## Defect formation energy and outward shift of the neighbours of point defects in crystals that contain niobium from calculation

We calculated the defect formation energy and outward shift of the neighbours of 9 point defects in crystals that contain niobium with PBEsol in the unnamed code. The results are collected in the table.

| crystal | crystal structure | defect | defect formation energy (eV) | mean outward shift of neighbours (Å) |
|---|---|---|---|---|
| Nb8As3P5 | Cm | P-on-Nb antisite (site 7 of 8), cell of 32 atoms | 4.21 | 0.0 |
| MgNb2S4 | Pnnm | Nb-on-Mg antisite, cell of 28 atoms | 1.57 | 0.0 |
| Nb2Co9W | R3m | Co vacancy (site 3 of 3), cell of 35 atoms | 2.12 | 0.0 |
| TaNbO5 | Amm2 | O vacancy (next to 1 Nb and 1 Ta), +2.4% biaxial strain in the (001) plane, cell of 27 atoms | 5.59 | 0.4 |
| Hf2Ta3NbC6 | Pm | Hf-on-Ta antisite (site 3 of 3), cell of 24 atoms | -0.68 | 0.0 |
| Nb6BiSb | Pm-3 | Nb vacancy, cell of 31 atoms | 2.45 | 0.0 |
| TaNbSi2C4 | P3m1 | Nb-on-Si antisite (site 1 of 2), cell of 32 atoms | 0.47 | 0.1 |
| Ta7Nb9 | Pm-3m | Ta vacancy (site 2 of 3), cell of 31 atoms | 2.50 | -0.2 |
| TiNbCo4 | F-43m | Ti vacancy, cell of 23 atoms | 2.93 | 0.0 |

The defect formation energy ranges from -0.68 eV for the Hf-on-Ta antisite in Hf2Ta3NbC6 to 5.59 eV for the O vacancy in TaNbO5. The outward shift of the neighbours does not follow the defect formation energy in any clear way here.

All defects are treated as neutral. Their energies are given for atoms exchanged with the pure elements.